### Molybdenum vacancies: outward shift of the neighbours, defect formation energy and maximum shift of a host atom

The table below has 8 molybdenum vacancies in it. The columns are outward shift of the neighbours, defect formation energy and maximum shift of a host atom. None of it is measured. It all comes from rVV10 runs in the unnamed code.

```
crystal,crystal structure,defect,mean outward shift of neighbours (Å),defect formation energy (eV),max. shift of a host atom (Å)
TiWMo2Te8,Imm2,"Mo vacancy, cell of 23 atoms",0.02,2.505,0.477
WMo3Te8,Imm2,"Mo vacancy (site 1 of 2), cell of 23 atoms",-0.05,2.705,0.076
WMo3Te7Se,P3m1,"Mo vacancy (site 1 of 3), cell of 35 atoms",-0.06,3.022,0.067
WMo3Te6Se2,P3m1,"Mo vacancy (site 1 of 3), cell of 35 atoms",0.03,3.143,0.232
MoSe2,R3m,"Mo vacancy, cell of 35 atoms",-0.02,3.278,0.043
WMoTeSe3,Cm,"Mo vacancy (next to 4 Se and 2 Te), cell of 23 atoms",-0.05,3.674,0.182
WMoSe2S2,Pm,"Mo vacancy (site 2 of 2), cell of 23 atoms",0.01,4.886,0.461
W2Mo2TeS7,P3m1,"Mo vacancy (site 1 of 2), cell of 35 atoms",0.02,5.475,0.346
```

For the outward shift of the neighbours, the two ends are the Mo vacancy in WMo3Te6Se2 at 0.03 Å and the Mo vacancy in WMo3Te7Se at -0.06 Å. Put the maximum shift of a host atom next to the outward shift of the neighbours. Mostly, when one goes up, so does the other. Here's an exception. The maximum shift of a host atom of the Mo vacancy in WMoSe2S2, 0.461 Å, is larger than the 0.232 Å of the Mo vacancy in WMo3Te6Se2. Even so, the outward shift of the neighbours of the Mo vacancy in WMoSe2S2 is smaller: 0.01 Å, where the Mo vacancy in WMo3Te6Se2 has 0.03 Å.